The following table gives the band gap, electron affinity and ionisation energy for 10 films with (10-10) faces. These values come from PBE+D3 calculations carried out in CP2K. All structures used here were relaxed beforehand with PBE.

| crystal | crystal structure | film | band gap (eV) | electron affinity (eV) | ionisation energy (eV) |
|---|---|---|---|---|---|
| Zn3Te2Se(10-10) | – | 11 Å, Se at the surface | 1.4 | 4.09 | 5.5 |
| MgZnO2(10-10) | R-3m | 3.5 Å | 1.4 | 4.21 | 5.6 |
| GaInBiI(10-10) | P6_3mc | 13.2 Å | 0.3 | 4.54 | 4.8 |
| MgTe(10-10) | wurtzite | 12.0 Å | 2.3 | 3.65 | 6.0 |
| ZnS(10-10) | wurtzite | 10.0 Å | 2.2 | 3.82 | 6.1 |
| CdS(10-10) | wurtzite | 10.9 Å | 1.5 | 4.49 | 5.9 |
| AlN(10-10) | – | 14 Å, Al at the surface | 2.7 | 2.99 | 5.7 |
| AlInS3(10-10) | R-3 | 7.3 Å | 1.5 | 4.96 | 6.4 |
| SiC(10-10) | wurtzite | 13.4 Å, H-capped | 2.7 | 2.20 | 4.9 |
| Al3Ga3Sb3As2P(10-10) | P31m | 18.8 Å | 0.5 | 3.94 | 4.4 |

Values of the electron affinity lie between 2.20 eV, for SiC(10-10), and 4.96 eV, for AlInS3(10-10). Where the band gap is larger, the electron affinity is usually smaller. AlInS3(10-10) departs from this trend. Its band gap is larger than that of Al3Ga3Sb3As2P(10-10) (1.5 eV against 0.5 eV), yet its electron affinity is larger (4.96 eV against 3.94 eV). The 3 crystals that contain sulfur have a mean electron affinity of 4.42 eV, compared with 3.66 eV for the others.